## Table of density, shear modulus and elastic constant C44 for crystals that contain silicon

Below are 15 crystals that contain silicon with their density, shear modulus and elastic constant C44, each calculated with PET-OMat-S using UPET 0.3.1.

| crystal | structure | density (g/cm³) | shear modulus (GPa) | C44 (GPa) |
|---|---|---|---|---|
| SiC3 | P-4m2 | 3.29 | 242.6 | 275.72 |
| Co6MoSi6 | P6/mmm | 6.76 | 135.5 | 133.12 |
| Mo3Si | Pm-3n | 8.90 | 133.7 | 109.25 |
| MgCo6Si6 | P6/mmm | 5.86 | 105.4 | 90.30 |
| TiSi4C5 | I-4m2 | 3.31 | 96.0 | 66.26 |
| Hf3SiN4 | Pm-3m | 11.15 | 92.7 | 56.80 |
| TiTaSi | P3_212 | 8.87 | 84.4 | 71.16 |
| ZrHf4Ta5Si6 | P3 | 11.21 | 75.6 | 59.45 |
| LaCoPtSi2 | I-4m2 | 8.61 | 66.6 | 91.05 |
| FeCo2Si | Heusler | 7.56 | 66.0 | 119.14 |
| CoNi7Si4 | P-3m1 | 7.39 | 63.1 | 56.33 |
| CrPt3Si4 | R3 | 11.23 | 46.1 | 54.63 |
| Ni2IrRuSi8 | P4/mmm | 6.12 | 44.7 | 54.04 |
| Si5Ge5Pb2 | P3m1 | 5.07 | 31.6 | 27.67 |
| PdSi | P2_13 | 7.69 | 15.2 | 21.69 |

The elastic constant C44 and the shear modulus mostly rise together: a higher elastic constant C44 usually comes with a higher shear modulus. Against the trend, the shear modulus of FeCo2Si is lower than that of TiSi4C5, 66.0 GPa against 96.0 GPa, although its elastic constant C44 is higher, 119.14 GPa against 66.26 GPa. The table places SiC3 at the top in shear modulus with 242.6 GPa and PdSi at the bottom with 15.2 GPa.